# The Young's modulus, volume per atom and bulk modulus of crystals of two elements

Here we turn to 17 crystals of two elements, whose Young's modulus, volume per atom and bulk modulus were calculated with PBEsol. All calculations were made in the unnamed plane-wave code, and the table below sets out the results.

| crystal | structure | Young's modulus (GPa) | volume per atom (Å³) | bulk modulus (GPa) |
|---|---|---|---|---|
| NiIr3 | P4/mmm | 492 | 13.179 | 341.09 |
| NiRu2 | P-62m | 359 | 12.455 | 307.25 |
| ThRh2 | cubic Laves | 155 | 17.943 | 183.56 |
| AlNi | CsCl type | 204 | 11.724 | 173.37 |
| Al3Fe2 | I4/mmm | 261 | 12.089 | 165.47 |
| NiAg | R-3m | 161 | 13.552 | 161.79 |
| AlPd | R-3m | 155 | 14.484 | 157.85 |
| CaB6 | Pm-3m | 213 | 10.043 | 152.70 |
| CoGe2 | rutile | 140 | 16.285 | 123.10 |
| Si2Ge | Imma | 142 | 20.866 | 85.37 |
| Si9Ge5 | R3m | 142 | 20.925 | 84.80 |
| YAs | rock salt | 133 | 23.747 | 82.85 |
| Ge7C | P3m1 | 122 | 20.047 | 77.85 |
| NdS | rock salt | 105 | 22.852 | 73.99 |
| SiSn | Imm2 | 87 | 26.791 | 60.13 |
| NaAg2 | P6/mmm | 49 | 19.053 | 56.01 |
| LaIn | CsCl type | 58 | 29.555 | 54.09 |

The highest Young's modulus in the table belongs to NiIr3 (492 GPa), the lowest to NaAg2 (49 GPa). As a broad tendency, the crystals with the higher Young's modulus are also those with the higher bulk modulus, but the tendency admits exceptions.

CaB6 is an exception: its Young's modulus is higher than that of ThRh2 (213 GPa against 155 GPa), yet its bulk modulus is lower, 152.70 GPa against 183.56 GPa. Taking the 4 crystals that contain nickel on their own, we find a mean Young's modulus of 304 GPa. For the remaining crystals the mean is 136 GPa.